Using SevenNet 0.13.0 with SevenNet-0, we calculated the mean nearest-neighbour distance, Poisson's ratio and Young's modulus of 9 crystals that contain antimony. The results are tabulated here.

| crystal | structure | mean nearest-neighbour distance (Å) | Poisson's ratio | Young's modulus (GPa) |
|---|---|---|---|---|
| Li16Sb2N8O | R-3 | 2.031 | 0.208 | 128.42 |
| VBi2SbO8 | P-1 | 1.982 | 0.278 | 135.70 |
| MnCr2Sb3 | P-3m1 | 2.732 | 0.303 | 89.20 |
| Ga3InSb4 | Pm-3m | 2.950 | 0.319 | 50.63 |
| Nb6AlSb | F4_132 | 2.711 | 0.346 | 167.91 |
| AlIn2Sb2As | P3m1 | 2.704 | 0.354 | 37.09 |
| Pb2SbF | P4/mmm | 2.797 | 0.378 | 33.97 |
| Na5CuSb2 | R-3m | 2.931 | 0.424 | 9.22 |
| Pd3Sb4 | C2/m | 2.749 | 0.435 | 32.92 |

The data show a tendency for mean nearest-neighbour distance to be smaller where Young's modulus is higher. This does not hold for Ga3InSb4 and Pd3Sb4: Ga3InSb4 has the higher Young's modulus (50.63 GPa against 32.92 GPa), but its mean nearest-neighbour distance is larger (2.950 Å against 2.749 Å). We find the smallest mean nearest-neighbour distance for VBi2SbO8, 1.982 Å, and the largest for Ga3InSb4, 2.950 Å.